Crystals that contain palladium: calculated minimum optical phonon frequency, maximum zone-centre phonon frequency without LO shift and formation energy

The values in the table were obtained from PBE calculations in VASP and cover the minimum optical phonon frequency, maximum zone-centre phonon frequency without LO shift and formation energy of 12 crystals that contain palladium. The mean atomic mass in the table was not a result of the calculations but followed from the formula of each crystal.

| crystal | min. optical phonon at Γ (cm⁻¹) | max. phonon at Γ, no LO shift (cm⁻¹) | formation energy (eV/atom) | mean atomic mass (u) |
|---|---|---|---|---|
| Sr2PdO3 (Immm) | -143 | 595.46 | -2.0682 | 54.9 |
| Ti2PdPtSi2 (Pmn2_1) | 83 | 415.09 | -0.9345 | 75.6 |
| LaPd3 (Cu3Au type) | 93 | 146.95 | -0.7958 | 114.5 |
| SrGa2Pd2 (I4/mmm) | 62 | 194.01 | -0.6970 | 88.0 |
| Cs2PdAs2 (Cmcm) | 31 | 278.34 | -0.5298 | 104.4 |
| TiAgPd2 (Pmmn) | 92 | 215.54 | -0.4081 | 92.1 |
| NiPdSiGe (Pmn2_1) | 94 | 327.23 | -0.4007 | 66.5 |
| Zn2FePd (P4/mmm) | 114 | 229.81 | -0.2102 | 73.3 |
| FePd3 (Cu3Au type) | 125 | 208.39 | -0.0968 | 93.8 |
| Mn2CoPd (P4/mmm) | 150 | 270.91 | -0.0884 | 68.8 |
| Ag3Pd (Cu3Au type) | 111 | 171.00 | -0.0544 | 107.5 |
| FePd (R-3m) | 110 | 229.41 | 0.0176 | 81.1 |

Across the table, the minimum optical phonon frequency was generally higher for crystals whose formation energy was higher. The tendency did not hold for FePd and FePd3. Although the formation energy of FePd was higher (0.0176 eV/atom, compared with -0.0968 eV/atom), its minimum optical phonon frequency came out lower (110 cm⁻¹, compared with 125 cm⁻¹). The formation energy ranged from -2.0682 eV/atom for Sr2PdO3 to 0.0176 eV/atom for FePd, so these two crystals had the lowest and the highest formation energy in the set. The phonon frequencies were tabulated with imaginary modes given a negative sign. Where one appeared, we concluded that the structure was not stable as it stood.